## Reading a table of formation energies for crystals of space group P4_2 that contain nitrogen

We calculated the formation energies of 6 crystals of space group P4_2 that contain nitrogen with PBE, running the calculations in Quantum ESPRESSO 7.5. The table gathers the results. The mean atomic mass in the table is not a result of the calculations. It follows directly from the chemical formula.

| crystal | mean atomic mass (u) | formation energy (eV/atom) |
|---|---|---|
| Ni2NCl | 42 | 0.103 |
| Cu2NCl | 44 | 0.355 |
| Pd2NCl | 66 | 0.365 |
| Pt2NCl | 110 | 0.380 |
| Pd2BrN | 77 | 0.411 |
| Pd2IN | 88 | 0.467 |

- As a rough rule, crystals with a higher formation energy also tend to have a higher mean atomic mass.
- Pd2BrN and Pt2NCl run against this tendency. Pd2BrN has the higher formation energy of the two (0.411 eV/atom and 0.380 eV/atom), while its mean atomic mass is lower (77 u and 110 u).
- In Ni2NCl 0.103 eV/atom, Pd2NCl 0.365 eV/atom, Pt2NCl 0.380 eV/atom, a single element is replaced by the next one down its group each time, and the formation energy goes up with each replacement.